# Crystals that contain niobium compared by volume per atom and formation energy

Below are volume per atom and formation energy of 6 crystals that contain niobium. None of the values is measured. They were computed in VASP 6.6.1 with PBEsol. The mean atomic mass column needs no calculation. The formula alone fixes it.

```
crystal  structure  volume per atom (Å³)  formation energy (eV/atom)  mean atomic mass (u)
TaNbSb2         Cc                  20.7                       -0.11                129.34
Nb4NiSi     P4/mcc                  15.6                       -0.40                 76.40
TaNb4C5       C2/m                  11.0                       -0.65                 61.26
Ta2NbN3         P3                  11.2                       -1.37                 82.80
Li2NbO2      P-3m1                   8.8                       -1.82                 27.76
Nb5Te4        I4/m                  21.3                       -0.42                108.33
```

The largest volume per atom belongs to Nb5Te4, at 21.3 Å³. The smallest belongs to Li2NbO2, at 8.8 Å³. Sorting by volume per atom roughly sorts by mean atomic mass too. The crystals with a larger volume per atom mostly show a higher mean atomic mass. Compare Nb4NiSi with Ta2NbN3. The volume per atom of Nb4NiSi is larger, at 15.6 Å³ against 11.2 Å³. The mean atomic mass of Nb4NiSi is lower, at 76.40 u against 82.80 u. This breaks the trend.